Calculations with r2SCAN in VASP 6.6.1 yielded the volume per atom and density of 9 crystals that contain gallium, which are listed below. The mean atomic mass is not a calculated quantity but follows directly from the chemical formula.

| crystal | volume per atom (Å³) | mean atomic mass (u) | density (g/cm³) |
|---|---|---|---|
| Al2Ga3InSb6 (P3m1) | 30.102 | 92.38 | 5.096 |
| Ga6InSb7 (R3m) | 29.758 | 98.96 | 5.522 |
| AlGaSbAs (R3m) | 25.841 | 73.35 | 4.713 |
| GaHg3N (Pm-3m) | 21.704 | 137.10 | 10.489 |
| Zr3Ga2 (P4/mbm) | 19.910 | 82.62 | 6.891 |
| Hf2Ga (I4/mcm) | 19.480 | 142.23 | 12.124 |
| GaInBP3 (Imm2) | 18.707 | 48.05 | 4.265 |
| Ga4As2PN (I-4) | 18.707 | 59.21 | 5.256 |
| Nb6GaPt (Pm-3) | 17.224 | 102.78 | 9.909 |

Among the crystals considered, Al2Ga3InSb6 has the largest volume per atom (30.102 Å³) and Nb6GaPt the smallest (17.224 Å³). The volume per atom and the density appear to be unrelated in this table. Throughout, the density is obtained as the mean atomic mass over the volume per atom, multiplied by 1.6605 to convert from u/Å³ to g/cm³. For the 3 crystals that contain antimony, the mean volume per atom amounts to 28.567 Å³. The remaining crystals average 19.289 Å³.